For 12 crystals that contain manganese we calculated the maximum atomic spin moment and degree of spin polarisation near the Fermi level with LDA, using CP2K, and the results are collected in the following table. We took the crystal structures as relaxed beforehand with rev-vdW-DF2. Unlike the other columns, the mean atomic mass is not calculated here but taken from the formula.

\begin{tabular}{lrrr}
\hline
crystal & mean atomic mass (u) & max. spin moment of an atom (μB) & degree of spin polarisation (\%) \\
\hline
VMnTe4 (P-6m2) & 102.7 & 3.3 & 25.1 \\
Mn2BiP2 (P6\_3/mmc) & 76.2 & 2.8 & 37.7 \\
TiMnSe3 (R3m) & 67.9 & 4.3 & 48.1 \\
MnNiSe2 (R3m) & 67.9 & 3.6 & 52.3 \\
Mg2Mn2Te2SeS (P4mm) & 65.6 & 4.8 & 3.5 \\
MnBiO3 (cubic perovskite) & 62.4 & 3.6 & 0.5 \\
MnBiO3 (P4mm) & 62.4 & 3.8 & 67.7 \\
MnBiO3 (R3c) & 62.4 & 3.9 & 100.0 \\
MnInPCl (R3m) & 59.0 & 3.2 & 16.8 \\
Mn2SbP2 (P6\_3/mmc) & 58.7 & 2.5 & 29.4 \\
VMnBr2N2 (P-6m2) & 49.0 & 4.6 & 6.7 \\
MnCrP2S6 (C2) & 36.1 & 4.3 & 37.1 \\
\hline
\end{tabular}

Sorting by degree of spin polarisation near the Fermi level leaves the mean atomic mass without a clear pattern. With degrees of spin polarisation near the Fermi level of 37.7 % and 37.1 %, Mn2BiP2 and MnCrP2S6 are nearly alike in this respect, yet the mean atomic mass of Mn2BiP2 is 76.2 u and that of MnCrP2S6 is 36.1 u.

The degree of spin polarisation near the Fermi level spans from 0.5 % for MnBiO3 (cubic perovskite) to 100.0 % for MnBiO3 (R3c). Averaged over the 3 crystals that contain oxygen, the degree of spin polarisation near the Fermi level is 56.1 %. For the rest it is 28.5 %.